## Crystals that contain gallium and their computed mean nearest-neighbour distance, elastic constant C11 and Debye temperature

Here is what I got for 12 crystals that contain gallium. The table lists their mean nearest-neighbour distance, elastic constant C11 and Debye temperature, all calculated with PET-MAD-S 1.6 in UPET 0.3.1.

| crystal | structure | mean nearest-neighbour distance (Å) | C11 (GPa) | elastic Debye temperature (K) |
|---|---|---|---|---|
| YGa2N3 | P-3m1 | 2.201 | 380.72 | 560 |
| ScAl2GaN4 | P-42m | 1.939 | 248.89 | 691 |
| GaBSbP | P3m1 | 2.145 | 181.95 | 425 |
| AlGa2As2N | I-4m2 | 2.247 | 170.81 | 405 |
| AlGa4As3N2 | R3m | 2.165 | 152.74 | 390 |
| GaCu2BS4 | I-4 | 2.076 | 132.13 | 432 |
| Ga6SbAs5 | P31m | 2.472 | 118.16 | 311 |
| Al2Ga2Sb3As | R3m | 2.584 | 101.12 | 282 |
| AlGa2Sb3 | I-4m2 | 2.663 | 91.85 | 251 |
| AlGaBi2 | P-4m2 | 2.755 | 80.64 | 196 |
| GaSb | zinc blende | 2.658 | 74.37 | 246 |
| Al3GaSb4 | P-43m | 2.673 | 73.77 | 260 |

As a rough trend, the entries with a larger mean nearest-neighbour distance have a lower Debye temperature. I'd point to YGa2N3 and GaBSbP as one exception. The mean nearest-neighbour distance is 2.201 Å for YGa2N3 and 2.145 Å for GaBSbP, while the Debye temperature is 560 K for YGa2N3 and 425 K for GaBSbP, so the Debye temperature of YGa2N3 is higher despite its larger mean nearest-neighbour distance. A further case is Al3GaSb4 against GaSb. Although Al3GaSb4 has the larger mean nearest-neighbour distance (2.673 Å vs. 2.658 Å), the Debye temperature of Al3GaSb4 is higher than that of GaSb, 260 K vs. 246 K. The 4 crystals that contain nitrogen have a mean Debye temperature of 512 K, the others one of 300 K.